## Calculated shear modulus, longitudinal speed of sound and Poisson's ratio of crystals of space group Cm

Calculations with MACE-MPA-0 in MACE provide the shear modulus, longitudinal speed of sound and Poisson's ratio of the 16 crystals of space group Cm shown in the table below. It should be kept in mind that the mean atomic mass is determined by the formula, not by the calculations.

```
crystal,shear modulus (GPa),mean atomic mass (u),longitudinal speed of sound (km/s),Poisson's ratio
Lu3AlO6,49,64.8,4.19,0.2306
In12BiSb4AsP6,17,97.3,3.70,0.3388
Na4SiGeO6,31,24.1,5.89,0.2765
Al2Ga3InSb4As2,26,84.6,4.20,0.2834
Ni7PtSi8,71,51.9,6.14,0.3126
Mg3CuO4,35,25.1,6.92,0.3747
GaIn5SbAs5,22,95.0,3.87,0.3079
Ga2In4As3P3,27,76.4,4.49,0.3074
TiTaNb5N7,79,56.5,6.77,0.3759
YSc3Ga2N6,44,37.3,6.18,0.3275
Ga2Cd3SnO8,36,51.7,5.28,0.3744
Nb3V2N5,132,45.1,8.30,0.3240
Si3Sn2C,26,55.6,4.70,0.3358
MnHgS2,13,79.9,3.44,0.3750
YAl3P3N,24,34.6,6.32,0.3678
YAlGaN3,65,37.9,6.98,0.3102
```

- A higher longitudinal speed of sound is, for the most part, accompanied by a lower mean atomic mass.
- One departure concerns Nb3V2N5 and Na4SiGeO6. With a longitudinal speed of sound of 8.30 km/s, Nb3V2N5 exceeds Na4SiGeO6 (5.89 km/s), while its mean atomic mass, at 45.1 u, is higher than that of Na4SiGeO6, at 24.1 u.
- The comparison of TiTaNb5N7 with Ga2Cd3SnO8 likewise departs from the trend. Here TiTaNb5N7 exhibits the higher longitudinal speed of sound (6.77 km/s versus 5.28 km/s), yet its mean atomic mass of 56.5 u is higher than the 51.7 u found for Ga2Cd3SnO8.
- At the extremes of the table are Nb3V2N5, whose longitudinal speed of sound of 8.30 km/s is the highest longitudinal speed of sound listed, and MnHgS2, whose longitudinal speed of sound of 3.44 km/s is the lowest longitudinal speed of sound.
- Separating out the 5 crystals that contain nitrogen gives a mean longitudinal speed of sound of 6.91 km/s for this group and 4.80 km/s for the others.